# Computed formation energy, density and mean nearest-neighbour distance for crystals of space group Cm

The table lists the formation energy, density and mean nearest-neighbour distance of 12 crystals of space group Cm, calculated with PET-OMat-S in UPET 0.3.1. Whether each of these crystals can actually be made is not settled by such calculations, and some are known only in theory.

| crystal | formation energy (eV/atom) | density (g/cm³) | mean nearest-neighbour distance (Å) |
|---|---|---|---|
| Al6AsN5 | −1.056 | 3.460 | 1.9442 |
| Au3Sn2Sb2 | −0.070 | 10.395 | 2.8648 |
| Cd4SeS3 | −0.638 | 4.790 | 2.5858 |
| Fe3CoNiPd | 0.003 | 8.917 | 2.5142 |
| Al2Ga2As3N | −0.334 | 4.462 | 2.2136 |
| Cd7Te3Se3S | −0.385 | 6.610 | 2.7858 |
| Si5Ge4SnC2 | 0.233 | 4.283 | 2.1449 |
| Si2Ge7Sn3 | 0.080 | 4.869 | 2.5216 |
| Al2Ga3Sb3As2 | −0.229 | 4.722 | 2.5581 |
| AlIn2N3 | −0.416 | 5.883 | 2.0175 |
| Hf3TiZnAu | −0.299 | 12.106 | 2.8733 |
| BiAsSe4 | 0.012 | 6.039 | 2.6163 |

Al6AsN5 sits at the bottom of the formation energy range with −1.056 eV/atom, and Si5Ge4SnC2 at the top with 0.233 eV/atom. Knowing the density of a crystal here says little about its formation energy. The mean formation energy is −0.602 eV/atom among the 3 crystals that contain nitrogen and −0.144 eV/atom among the rest. For Cd4SeS3 and Si2Ge7Sn3, the density is almost the same, 4.790 g/cm³ and 4.869 g/cm³, whereas the formation energy is clearly different, −0.638 eV/atom and 0.080 eV/atom.